**Calculated ionisation energy and band gap of films that contain hafnium**

The table that follows gathers 13 films that contain hafnium together with their ionisation energy and band gap. The values are not measured but calculated, with PBEsol as implemented in Quantum ESPRESSO. The atomic positions and cell shapes are those obtained by an earlier relaxation with PBE.

<table>
<tr><th>crystal</th><th>crystal structure</th><th>film</th><th>ionisation energy (eV)</th><th>band gap (eV)</th></tr>
<tr><td>HfGeO4(001)</td><td>I4_1/a</td><td>10.6 Å</td><td>7.6</td><td>3.539</td></tr>
<tr><td>HfSiO4(001)</td><td>I4_1/a</td><td>10.5 Å</td><td>7.5</td><td>4.596</td></tr>
<tr><td>MgHf2O5(010)</td><td>Cmcm</td><td>10.4 Å</td><td>7.1</td><td>3.513</td></tr>
<tr><td>HfO2(100)</td><td>Pca2_1</td><td>10.5 Å</td><td>7.1</td><td>4.192</td></tr>
<tr><td>ZrHfTi2O8(100)</td><td>I-4m2</td><td>10.2 Å</td><td>7.1</td><td>2.978</td></tr>
<tr><td>ZrHfO4(100)</td><td>I-4m2</td><td>8.0 Å</td><td>6.8</td><td>3.910</td></tr>
<tr><td>Hf2SO3(100)</td><td>–</td><td>10 Å, S at the surface</td><td>6.6</td><td>1.970</td></tr>
<tr><td>ZrHfSeO3(010)</td><td>–</td><td>10 Å, Se at the surface</td><td>6.5</td><td>1.892</td></tr>
<tr><td>HfNF(100)</td><td>Pmn2_1</td><td>5.0 Å</td><td>5.9</td><td>2.164</td></tr>
<tr><td>Sr2ZrHfO6(001)</td><td>P2_1/c</td><td>8.8 Å</td><td>5.8</td><td>3.546</td></tr>
<tr><td>Hf2SeO3(100)</td><td>–</td><td>10 Å, Se at the surface</td><td>5.7</td><td>0.905</td></tr>
<tr><td>Zr2HfO6(010)</td><td>–</td><td>8 Å, Hf at the surface</td><td>3.9</td><td>2.009</td></tr>
<tr><td>Hf2Ge3O10(001)</td><td>–</td><td>7 Å, Hf at the surface</td><td>3.9</td><td>1.438</td></tr>
</table>

I find Hf2SO3(100) and Zr2HfO6(010) almost equal in band gap (1.970 eV and 2.009 eV), yet far apart in ionisation energy (6.6 eV and 3.9 eV). A larger band gap goes, in most cases, with a higher ionisation energy. A counterexample: HfO2(100) (band gap 4.192 eV, ionisation energy 7.1 eV) and HfGeO4(001) (band gap 3.539 eV, ionisation energy 7.6 eV). The band gap of HfO2(100) is larger, yet its ionisation energy is lower.